Shear modulus, Fermi velocity and longitudinal speed of sound of crystals of space group R-3m, calculated

We calculated shear modulus, Fermi velocity and longitudinal speed of sound for 11 crystals of space group R-3m. The runs used PBEsol in the unnamed code. Results are in the table.

```json
[
  {"crystal": "ScZrN2", "shear modulus (GPa)": 175, "mean Fermi velocity (×10⁵ m/s)": 8.14, "longitudinal speed of sound (km/s)": 8.9},
  {"crystal": "LiTiO2", "shear modulus (GPa)": 89, "mean Fermi velocity (×10⁵ m/s)": 3.89, "longitudinal speed of sound (km/s)": 8.0},
  {"crystal": "ZrTaC2", "shear modulus (GPa)": 206, "mean Fermi velocity (×10⁵ m/s)": 7.27, "longitudinal speed of sound (km/s)": 7.3},
  {"crystal": "Sc2AsS", "shear modulus (GPa)": 64, "mean Fermi velocity (×10⁵ m/s)": 6.23, "longitudinal speed of sound (km/s)": 6.5},
  {"crystal": "HfNbB2", "shear modulus (GPa)": 126, "mean Fermi velocity (×10⁵ m/s)": 6.46, "longitudinal speed of sound (km/s)": 6.3},
  {"crystal": "LaHfN2", "shear modulus (GPa)": 127, "mean Fermi velocity (×10⁵ m/s)": 7.21, "longitudinal speed of sound (km/s)": 6.0},
  {"crystal": "Nb2AlN", "shear modulus (GPa)": 32, "mean Fermi velocity (×10⁵ m/s)": 2.59, "longitudinal speed of sound (km/s)": 5.7},
  {"crystal": "Ta2BP", "shear modulus (GPa)": 132, "mean Fermi velocity (×10⁵ m/s)": 4.51, "longitudinal speed of sound (km/s)": 5.7},
  {"crystal": "Ta2CS", "shear modulus (GPa)": 104, "mean Fermi velocity (×10⁵ m/s)": 5.65, "longitudinal speed of sound (km/s)": 5.4},
  {"crystal": "TaSiGe2", "shear modulus (GPa)": 52, "mean Fermi velocity (×10⁵ m/s)": 6.00, "longitudinal speed of sound (km/s)": 4.6},
  {"crystal": "Lu2C", "shear modulus (GPa)": 39, "mean Fermi velocity (×10⁵ m/s)": 2.28, "longitudinal speed of sound (km/s)": 3.5}
]
```

The Fermi velocity of ScZrN2 is the highest in the set (8.14 ×10⁵ m/s). The Fermi velocity of Lu2C is the lowest (2.28 ×10⁵ m/s). The trend is positive. Crystals whose shear modulus is higher usually show a higher Fermi velocity. Compare Ta2BP and Sc2AsS. Shear modulus: 132 GPa and 64 GPa. Fermi velocity: 4.51 ×10⁵ m/s and 6.23 ×10⁵ m/s. So Ta2BP has the higher shear modulus but the lower Fermi velocity.